## A comparison of maximum atomic spin moments for crystals that contain cobalt

For this report, the maximum atomic spin moments of 11 crystals that contain cobalt were calculated with LDA using FLEUR MaX-R8.1, and the results are collected in the following table. All calculations were done on structures that had previously been relaxed with PBEsol. Unlike the other columns, the mean atomic mass was not calculated but taken from the formula of each crystal.

```
crystal             mean atomic mass (u)  max. spin moment of an atom (μB)
CoAg3 (Cu3Au type)                 95.64                              1.51
MnCoMo2Ge2 (P3m1)                  75.17                              2.45
CoPdGe (P6_3/mmc)                  79.33                              0.42
SrCo2As2 (I4/mmm)                  71.07                              0.30
TaNbCo4 (F-43m)                    84.93                              0.00
Al3CoCu2 (P4/mmm)                  44.50                              0.00
Al5Co3 (Im-3m)                     38.96                              0.00
CoPtMo6 (Pm-3)                    103.71                              0.68
Li2CoSe2 (P-4m2)                   46.15                              1.77
Fe4Co3Rh (P4/mmm)                  62.89                              2.72
CoSe2 (Pa-3)                       72.29                              0.00
```

Knowing the mean atomic mass of a crystal in this table does not give a clear indication of its maximum atomic spin moment.